Listed below are the density of states near the Fermi level, Drude plasma energy and product of resistivity and mean free path of 8 crystals that contain copper, as calculated with PBEsol in VASP.

| crystal | structure | DOS within 0.2 eV of the Fermi level (states/eV per atom) | Drude plasma energy (eV) | resistivity × mean free path (×10⁻¹⁶ Ω m²) |
|---|---|---|---|---|
| Al5Cu | Pmmm | 0.3 | 9.855 | 6.439 |
| NiCu3 | I4/mmm | 0.4 | 6.193 | 8.102 |
| CuPt | C2 | 0.7 | 4.749 | 9.730 |
| Cu2Au2BiSb | I4mm | 0.4 | 6.919 | 9.894 |
| CuAgSn2 | Pmm2 | 0.4 | 7.337 | 10.786 |
| TiCuMo | P4/nmm | 0.5 | 4.633 | 11.162 |
| InCu4Sn | F-43m | 0.2 | 6.264 | 13.191 |
| Nb2CuSi2 | Immm | 0.5 | 4.123 | 14.089 |

In most cases, the crystal with the higher Drude plasma energy has the lower density of states near the Fermi level. CuAgSn2 and InCu4Sn go against this tendency. With a Drude plasma energy of 7.337 eV, CuAgSn2 is above InCu4Sn (6.264 eV), while the density of states near the Fermi level of CuAgSn2, 0.4 states/eV per atom, is higher than that of InCu4Sn, 0.2 states/eV per atom. Compare NiCu3 and InCu4Sn: with a Drude plasma energy of 6.193 eV and 6.264 eV, they are very close, yet the density of states near the Fermi level is 0.4 states/eV per atom for one and 0.2 states/eV per atom for the other.